Crystals that contain oxygen and their computed density and effective electron mass

Here we have 10 crystals that contain oxygen. Their density and effective electron mass were computed with PBE, using VASP. Unlike the other columns, the mean atomic mass needs no calculation, since the formula fixes it.

```json
[
  {"crystal": "MgBe3O4", "structure": "P3m1", "density (g/cm³)": 2.89, "mean atomic mass (u)": 14.42, "electron mass (mₑ)": 0.7},
  {"crystal": "Mg10ZnCdO12", "structure": "P-1", "density (g/cm³)": 4.23, "mean atomic mass (u)": 25.53, "electron mass (mₑ)": 0.3},
  {"crystal": "NaScTi2O6", "structure": "I-42m", "density (g/cm³)": 3.96, "mean atomic mass (u)": 25.97, "electron mass (mₑ)": 1.3},
  {"crystal": "Na2SeO4", "structure": "Fddd", "density (g/cm³)": 3.06, "mean atomic mass (u)": 26.99, "electron mass (mₑ)": 0.5},
  {"crystal": "Ca2ScTaO6", "structure": "Pmm2", "density (g/cm³)": 4.93, "mean atomic mass (u)": 40.21, "electron mass (mₑ)": 0.9},
  {"crystal": "Lu2YAl3O9", "structure": "Cmmm", "density (g/cm³)": 7.32, "mean atomic mass (u)": 44.25, "electron mass (mₑ)": 0.5},
  {"crystal": "Ca2HfSnO6", "structure": "Amm2", "density (g/cm³)": 5.67, "mean atomic mass (u)": 47.34, "electron mass (mₑ)": 0.4},
  {"crystal": "ZrHfSn2O8", "structure": "P222", "density (g/cm³)": 7.62, "mean atomic mass (u)": 52.93, "electron mass (mₑ)": 0.4},
  {"crystal": "Ba2NbInO6", "structure": "Amm2", "density (g/cm³)": 6.31, "mean atomic mass (u)": 57.84, "electron mass (mₑ)": 2.4},
  {"crystal": "ScCrAu2O4", "structure": "P-3m1", "density (g/cm³)": 8.70, "mean atomic mass (u)": 69.36, "electron mass (mₑ)": 0.9}
]
```

The mean atomic mass and the density tend to go up together: where the mean atomic mass is higher, the density is mostly higher as well. Look at Na2SeO4 and Mg10ZnCdO12 to see that the rule is not strict: Na2SeO4 has a higher mean atomic mass (26.99 u against 25.53 u), but a lower density (3.06 g/cm³ against 4.23 g/cm³). Why is Na2SeO4 less dense than Mg10ZnCdO12 when its atoms are heavier? Each atom takes up more room (14.6 Å³ against 10.0 Å³), and that explains it. At one end of the density range we find ScCrAu2O4 with 8.70 g/cm³, and at the other end MgBe3O4 with 2.89 g/cm³.